Volume per atom, effective hole mass and band gap of crystals that contain oxygen

Calculated with r2SCAN in VASP 6.6.1: volume per atom, effective hole mass and band gap for 11 crystals that contain oxygen.

| crystal | volume per atom (Å³) | hole mass (mₑ) | band gap (eV) |
|---|---|---|---|
| Ca3V2O8 (C2/m) | 13.0 | 2.351 | 3.852 |
| SiCO4 (P321) | 11.3 | 1.625 | 6.458 |
| NaYSn2O6 (P4/mmm) | 12.8 | 1.621 | 2.462 |
| La2SO2 (P-3m1) | 19.8 | 1.584 | 3.394 |
| GeSnO4 (P321) | 20.5 | 1.558 | 2.906 |
| HfSn3O8 (P-42m) | 11.3 | 1.311 | 2.462 |
| ThTi2O6 (C2/m) | 12.9 | 1.296 | 3.445 |
| Bi2O3 (P2_1/c) | 16.6 | 1.192 | 2.684 |
| HfSnPb2O6 (Pmm2) | 14.0 | 0.937 | 3.233 |
| LuScIn2O6 (I-42m) | 12.8 | 0.787 | 2.256 |
| MgTiAl2O6 (P4/mmm) | 9.3 | 0.710 | 0.626 |

Crystals with a larger band gap mostly have a larger effective hole mass, with some exceptions. ThTi2O6 and NaYSn2O6 go against this: ThTi2O6 has the larger band gap (3.445 eV against 2.462 eV) but the smaller effective hole mass (1.296 mₑ against 1.621 mₑ). HfSnPb2O6 is another exception: its band gap is larger than that of HfSn3O8 (3.233 eV against 2.462 eV), yet its effective hole mass is smaller (0.937 mₑ against 1.311 mₑ). SiCO4 has the largest band gap at 6.458 eV. MgTiAl2O6 has the smallest band gap at 0.626 eV.